# Point defects in crystals that contain calcium: maximum gap near the Fermi level and maximum atomic spin moment

This table holds maximum gap near the Fermi level and maximum atomic spin moment of 18 point defects in crystals that contain calcium. None of it is measured. I calculated everything with r2SCAN in the unnamed plane-wave code.

| crystal | crystal structure | defect | max. gap near the Fermi level (eV) | max. spin moment of an atom (μB) |
|---|---|---|---|---|
| SrCa2F6 | I4/mmm | Sr vacancy, cell of 35 atoms | 7.605 | 0.206 |
| RbCa2AsSe | I-4m2 | P-doped, cell of 25 atoms | 0.501 | 0.455 |
| CaGa4O7 | C2/c | Ga vacancy (site 2 of 2), cell of 23 atoms | 1.943 | 0.740 |
| CaCN2 | R-3m | Cu interstitial, cell of 53 atoms | 1.977 | 0.039 |
| CaO2 | C2/c | 12.5% Y | 1.476 | 0.228 |
| CaSeO4 | I4_1/a | Se vacancy, cell of 23 atoms | 1.210 | 0.371 |
| CaTiO3 | Pnma | P-doped, cell of 40 atoms | 0.690 | 0.430 |
| CaLa2S4 | I-42d | P-doped, cell of 28 atoms | 0.977 | 0.454 |
| CaSb2O6 | P-31m | Ge-doped, cell of 72 atoms | 3.471 | 0.127 |
| Ca2VO3 | C2/m | Cr-doped, cell of 48 atoms | 1.088 | 3.325 |
| CaCdSi2O6 | C2/c | Cd vacancy, cell of 39 atoms | 4.389 | 0.251 |
| CaGe2O5 | Pbam | In-doped, cell of 32 atoms | 3.146 | 0.216 |
| CaO | rock salt | 12.5% Ge | 0.899 | 0.851 |
| Ca3LiMgB3N6 | R-3m | O-doped, cell of 28 atoms | 1.270 | 0.074 |
| CaAl2O4 | P2_1/m | 3.12% P | 2.201 | 0.393 |
| Ca2NiN2 | I4/mmm | As-doped, cell of 30 atoms | 0.534 | 1.128 |
| CaMoO4 | I4_1/a | V-doped, cell of 48 atoms | 3.520 | 0.206 |
| CaTiGeO5 | C2/c | In-doped, cell of 32 atoms | 3.327 | 0.283 |

Of all entries, the Sr vacancy in SrCa2F6 has the largest maximum gap near the Fermi level (7.605 eV) and P-doped RbCa2AsSe the smallest (0.501 eV). Crystals with a larger maximum gap near the Fermi level mostly have a smaller maximum atomic spin moment. Compare the Cd vacancy in CaCdSi2O6 and the Cu interstitial in CaCN2. The maximum gap near the Fermi level of the Cd vacancy in CaCdSi2O6 is larger (4.389 eV against 1.977 eV), but its maximum atomic spin moment, 0.251 μB, is larger than that of the Cu interstitial in CaCN2, 0.039 μB.